**Films with (10-10) faces: calculated mean nearest-neighbour distance and surface energy**

We report the mean nearest-neighbour distance and surface energy of 14 films with (10-10) faces. Every value results from a calculation with SevenNet-l3i5 in SevenNet.

```
crystal         crystal structure    film  mean nearest-neighbour distance (Å)  surface energy (J/m²)
FePd(10-10)                  R-3m   3.9 Å                                 2.45                    1.3
CdTe(10-10)              wurtzite   8.1 Å                                 2.80                    0.2
Sc(10-10)                     hcp   8.6 Å                                 3.18                    1.2
Ti2GaC(10-10)            P6_3/mmc   7.9 Å                                 2.24                    2.1
ZnO(10-10)               wurtzite   5.7 Å                                 1.90                    0.8
TiMoN2(10-10)               P-3m1   4.9 Å                                 2.05                    1.1
BeS(10-10)               wurtzite  14.8 Å                                 2.08                    0.5
Zr3Te2S(10-10)                R32   3.7 Å                                 2.69                    0.7
Ni(10-10)                     hcp  12.9 Å                                 2.47                    2.1
PtRh(10-10)                  R-3m   5.5 Å                                 2.64                    1.4
Ru(10-10)                     hcp   7.0 Å                                 2.68                    3.0
CoRu(10-10)                 P-3m1   6.9 Å                                 2.44                    3.3
Co(10-10)                     hcp   6.5 Å                                 2.41                    2.2
HgTe(10-10)                P3_121   6.8 Å                                 2.73                    0.1
```

We find no clear trend linking the surface energy to the mean nearest-neighbour distance across these crystals. Averaged over the 3 crystals that contain tellurium, the surface energy is 0.3 J/m². The other crystals give a mean of 1.7 J/m².